# Crystals of space group C2/m: computed electronic permittivity, Poisson's ratio and shear modulus

This memo covers 11 crystals of space group C2/m. For each one the table gives electronic permittivity, Poisson's ratio and shear modulus, as calculated with PBEsol in the unnamed plane-wave code.

```
crystal,electronic relative permittivity,Poisson's ratio,shear modulus (GPa)
La2YCu3O6,5.01,0.384,29.18
CaMg2Hg3O6,4.91,0.371,25.81
CaMgCdO3,3.95,0.359,33.42
Sc2Sn2O7,4.03,0.349,39.45
Ba2TaBiO6,5.68,0.349,45.25
MgNb2O6,4.47,0.317,46.70
Na3ClF2,2.18,0.310,14.89
Sc3Ga2InN6,9.07,0.282,106.94
ScInN2,9.57,0.253,115.08
Ca2Mg4TeS5,6.02,0.236,41.74
MgAs2O6,3.47,0.216,36.15
```

Of all the crystals listed, ScInN2 has the highest shear modulus (115.08 GPa) and Na3ClF2 the lowest (14.89 GPa). In most cases a higher shear modulus goes along with a higher electronic permittivity. Sc2Sn2O7 and La2YCu3O6 are a case where it does not hold. Sc2Sn2O7 has 39.45 GPa for shear modulus and La2YCu3O6 has 29.18 GPa, yet the electronic permittivity of Sc2Sn2O7 is lower, at 4.03 against 5.01. For shear modulus, the mean is 87.16 GPa across the 3 crystals that contain scandium and 34.14 GPa across the others. Calculations like these do not tell us whether every one of these crystals can actually be made, and some exist only on paper.